**Band gaps of crystals of space group F-43m**

Values of band gaps for 15 crystals of space group F-43m are given below. They were calculated with GPAW at the HSE06@PBE level. Before these calculations, all structures had been relaxed with PBE. Unlike the other columns, the mean atomic mass follows directly from the formula.

```
crystal,mean atomic mass (u),band gap (eV)
TlIO4,65.9,4.7
Hf5SiN8,73.8,2.2
ReTeS,115.3,0.6
K2ZrZnS4,45.4,2.5
KBH4,9.0,7.5
BaSrLiReO6,51.4,3.4
MgZnGa4O8,35.5,4.3
ZnCdRh4O8,51.2,2.3
KSrLaTeO6,48.9,5.1
GeSnO4,42.6,3.7
K2MgSiO4,24.3,4.4
K2ZrZnSe4,68.8,2.0
PtTeS,118.2,1.0
BaCaYAsO6,43.7,5.2
Hf5SnN8,80.2,2.0
```

Crystals with a larger band gap mostly have a lower mean atomic mass. An exception: TlIO4 has a larger band gap than K2ZrZnS4 (4.7 eV against 2.5 eV), yet its mean atomic mass of 65.9 u is higher than the 45.4 u of K2ZrZnS4.

The largest band gap is found for KBH4, with 7.5 eV. The smallest is found for ReTeS, with 0.6 eV. Mean band gap: 1.4 eV for the 3 crystals that contain sulfur, 3.9 eV for the rest.